# Computed values of gap between filled and empty levels and maximum atomic spin moment for point defects in crystals that contain silicon

For 11 point defects in crystals that contain silicon, the table gives the gap between filled and empty levels and maximum atomic spin moment as calculated with PBE+D3(BJ) in CP2K. The crystal structures had been relaxed beforehand with PBE.

| crystal | crystal structure | defect | gap between filled and empty levels (eV) | max. spin moment of an atom (μB) |
|---|---|---|---|---|
| SiGeO4 | C222_1 | Si vacancy, cell of 23 atoms | 1.196 | 0.971 |
| Si3Ge3N8 | R3 | N vacancy (next to 3 Si), cell of 27 atoms | 0.000 | 0.256 |
| Si2GeN4 | Pm | N interstitial, cell of 29 atoms | 0.881 | 0.453 |
| Mg2SiSnN4 | I-4 | Si vacancy, cell of 31 atoms | 0.218 | 0.931 |
| Si4GeC5 | Cm | C vacancy (site 3 of 5), cell of 29 atoms | 0.000 | 0.361 |
| Si3N4 | I-43d | Ga-doped, cell of 28 atoms | 0.000 | 0.112 |
| Al2SiO5 | Pnnm | Sn-doped, cell of 32 atoms | 0.035 | 0.706 |
| ZnSiO3 | R32 | Sb-doped, cell of 40 atoms | 0.052 | 0.479 |
| SiO2 | I-42d | close pair of N dopants, cell of 24 atoms | 0.438 | 0.987 |
| SiC | wurtzite | C vacancy, cell of 35 atoms | 0.000 | 0.512 |
| Si2GeO6 | C2 | 12.5% Al | 0.025 | 0.232 |

The largest maximum atomic spin moment in the table belongs to SiO2 (close pair of N dopants), the smallest maximum atomic spin moment to Ga-doped Si3N4. In most cases, where the maximum atomic spin moment is larger, the gap between filled and empty levels is larger too. Compare Sn-doped Al2SiO5 and the N interstitial in Si2GeN4: the first has the larger maximum atomic spin moment, 0.706 μB against 0.453 μB, but its gap between filled and empty levels is smaller, 0.035 eV against 0.881 eV. The comparison of the C vacancy in SiC with Si2GeO6 with 12.5% Al gives one more exception. The maximum atomic spin moment is larger for the C vacancy in SiC (0.512 μB) than for Si2GeO6 with 12.5% Al (0.232 μB), whereas the C vacancy in SiC's gap between filled and empty levels of 0.000 eV is smaller than the 0.025 eV found for Si2GeO6 with 12.5% Al. Although the maximum atomic spin moment of the Si vacancy in SiGeO4 (0.971 μB) is close to that of SiO2 (close pair of N dopants) (0.987 μB), their gaps between filled and empty levels differ clearly, at 1.196 eV and 0.438 eV.